Calculated values of the c-axis Drude plasma energy, lattice parameter a and minimum optical phonon frequency follow for 8 crystals of space group I4/mcm. The method is r2SCAN, and the program is the unnamed code.

| crystal | c-axis Drude plasma energy (eV) | a (Å) | min. optical phonon at Γ (cm⁻¹) |
|---|---|---|---|
| Al2Cu | 9.1 | 6.015 | 148 |
| Zr2Ni | 2.6 | 6.473 | 123 |
| Ta2Si | 4.1 | 6.171 | 110 |
| CoSn2 | 3.8 | 6.310 | 99 |
| Hf2Ni | 2.2 | 6.376 | 92 |
| In2Cu | 9.2 | 6.619 | 69 |
| CuIr2 | 6.0 | 6.147 | 59 |
| Na2Zn | 6.5 | 7.973 | 57 |

Sorting by the c-axis Drude plasma energy does not give any clear pattern in the minimum optical phonon frequency. The c-axis Drude plasma energy is almost equal for Al2Cu and In2Cu, at 9.1 eV and 9.2 eV. Their minimum optical phonon frequency differs clearly: 148 cm⁻¹ against 69 cm⁻¹. The highest c-axis Drude plasma energy belongs to In2Cu (9.2 eV), the lowest c-axis Drude plasma energy to Hf2Ni (2.2 eV).